## Crystals that contain nickel and their net spin moment per atom, degree of spin polarisation near the Fermi level and density of states near the Fermi level

Below are 8 crystals that contain nickel with their net spin moment per atom, degree of spin polarisation near the Fermi level and density of states near the Fermi level. The values come from calculations with revPBE, run in SIESTA 5.4.2. Relaxation of the structures was done earlier, with PBE.

```
crystal,structure,net moment per atom (μB),degree of spin polarisation (%),DOS within 0.2 eV of the Fermi level (states/eV per atom)
Ni5Pd,P-6m2,0.613,82.4,2.07
Co3Ni2Pt3,R3m,0.960,68.0,1.21
Fe3Ni2Pt,C2/m,1.661,50.0,0.61
VNi2Pb,Heusler,0.454,47.1,1.40
Ni2Cu3Rh3,R-3m,0.317,30.7,1.39
FeCo2NiB4,Pm,0.045,26.4,0.31
VNi3N,Pm-3m,0.545,16.9,1.10
Ni3Ru3P4,Pmm2,0.019,8.3,0.56
```

The largest value of the degree of spin polarisation near the Fermi level is 82.4 %, for Ni5Pd. The smallest is 8.3 %, for Ni3Ru3P4. The degree of spin polarisation near the Fermi level and the net spin moment per atom tend to rise together. A higher degree of spin polarisation near the Fermi level mostly goes with a larger net spin moment per atom. One exception is Ni5Pd. It has a higher degree of spin polarisation near the Fermi level than Fe3Ni2Pt (82.4 % against 50.0 %), but a smaller net spin moment per atom (0.613 μB against 1.661 μB).